Calculated values of the substitution energy and maximum gap near the Fermi level are given below for 12 arsenic-doped crystals. They were obtained with PBEsol, using GPAW.

```
crystal      crystal structure                                                                defect  substitution energy (eV)  max. gap near the Fermi level (eV)
Si8Ge3C5                   P-4                                            As-doped, cell of 32 atoms                      -0.2                                 0.2
SiGe                      P3m1                                            As-doped, cell of 36 atoms                       0.5                                 0.2
Si                     diamond                                            As-doped, cell of 54 atoms                       0.4                                 0.4
ZnCd4Te5                   R3m                                            As-doped, cell of 30 atoms                       1.3                                 0.6
CdTe               zinc blende                                            As-doped, cell of 32 atoms                       1.3                                 0.6
Nb4Co4Sn3Pb              P-43m                                            As-doped, cell of 24 atoms                       0.1                                 0.9
Al2SeS                       –                                     As-doped, sheet, cell of 36 atoms                       2.2                                 1.1
Ga2S3                     P6_1                                            As-doped, cell of 30 atoms                       1.8                                 1.3
MgZnSe2                   P3m1  As-doped, −0.8% biaxial strain in the (0001) plane, cell of 36 atoms                       2.3                                 1.4
Nb2W2MoS10                   –                                     As-doped, sheet, cell of 30 atoms                       2.2                                 1.4
Mg4ZnO5                   C2/m                                            As-doped, cell of 30 atoms                       9.4                                 1.6
Mg4Se3S                     Pm                                            As-doped, cell of 32 atoms                       3.3                                 1.8
```

- Of the crystals listed, 3 contain silicon. Their mean maximum gap near the Fermi level is 0.3 eV, against 1.2 eV for the others.
- The maximum gap near the Fermi level and the substitution energy are broadly related in the same sense, a larger maximum gap near the Fermi level usually going with a higher substitution energy.
- Comparison of As-doped Nb4Co4Sn3Pb with As-doped SiGe shows a departure from this pattern. The maximum gap near the Fermi level of As-doped Nb4Co4Sn3Pb is larger (0.9 eV compared with 0.2 eV), whereas its substitution energy is lower (0.1 eV compared with 0.5 eV).

Only neutral defects are considered, and the atoms added or removed are exchanged with the pure elements.